**Survey of density and volume per atom across crystals that contain gallium**

This table gives the density and volume per atom of 10 crystals that contain gallium. The values are results of calculations with optB88-vdW in CP2K. The column for mean atomic mass is taken from the formula alone, not from the calculations.

```
crystal      structure  mean atomic mass (u)  density (g/cm³)  volume per atom (Å³)
YAlGaN3             Cm                    38            4.810                13.098
AlGaS3            Imma                    39            3.441                18.616
GaAlP2           P-4m2                    40            3.149                20.916
LuGaO3              R3                    59            7.965                12.205
AlGa3SbAs2P         Pm                    67            4.562                24.512
Al2GaInSe6       P-3m1                    71            4.740                24.955
GaInAsP           P3m1                    73            4.735                25.466
GaIn5As5P         P3m1                    87            5.100                28.472
GaTe               R3m                    99            5.141                31.866
Ga2Ge2Te5           Cm                   103            5.721                29.760
```

On the whole, the mean atomic mass is higher where the volume per atom is larger. This is a tendency, not a law. Compare AlGaS3 and LuGaO3. The volume per atom of AlGaS3 is larger, at 18.616 Å³ against 12.205 Å³. Yet its mean atomic mass is lower: 39 u against 59 u. The volume per atom spans a range from 12.205 Å³ for LuGaO3 to 31.866 Å³ for GaTe.